**Results for crystals of three elements: estimated Vickers hardness, longitudinal speed of sound and static permittivity**

Below are the estimated Vickers hardness, longitudinal speed of sound and static permittivity of 6 crystals of three elements. All values come from PBEsol calculations run in VASP 6.6.1.

| crystal | estimated Vickers hardness (GPa) | longitudinal speed of sound (km/s) | static relative permittivity |
|---|---|---|---|
| AlB3N4 (Amm2) | 32.4 | 13.2 | 8.48 |
| B5As2P3 (R3m) | 22.2 | 9.4 | 9.69 |
| Si3Ge3N8 (R3) | 18.3 | 9.1 | 10.56 |
| Al4GaP5 (Imm2) | 7.1 | 7.4 | 10.94 |
| Al5As2P3 (I-4m2) | 6.5 | 6.9 | 10.95 |
| Al3As2P (P3m1) | 6.3 | 6.3 | 11.19 |

Without exception, a higher rank in longitudinal speed of sound corresponds to a lower rank in static permittivity. Al3As2P shows the highest static permittivity in the table (11.19). The lowest static permittivity belongs to AlB3N4 (8.48).